Effective hole mass, effective electron mass and band gap across crystals of three elements

The table lists effective hole mass, effective electron mass and band gap for 7 crystals of three elements. All values were calculated with PBE+D4 in CP2K 2026.2. All crystal structures had been relaxed with PBE+D3(BJ) before these calculations.

```
crystal   structure  hole mass (mₑ)  electron mass (mₑ)  band gap (eV)
GaIn3Se4         Cm           0.117                 0.1           0.32
Ga4TeSe3       P3m1           0.138                 0.1           0.41
In3Se2S          Cm           0.145                 0.1           0.42
Al2PN         P-6m2           1.194                 0.1           0.39
B4PN3          Pmm2           0.449                 0.3           0.55
MgZnBr4        P2/m           1.123                 0.3           3.27
AlB5N6          R32           0.980                 1.0           3.73
```

- The band gap of AlB5N6 is the largest here, at 3.73 eV. That of GaIn3Se4 is the smallest, at 0.32 eV.
- Sort the rows by band gap, and the effective electron mass mostly rises along with it.
- The crystals that contain selenium, 3 of them, have a mean band gap of 0.38 eV. For those that do not, it is 1.99 eV.

Calculated with PBE+D4, band gaps tend to come out smaller than in measurements.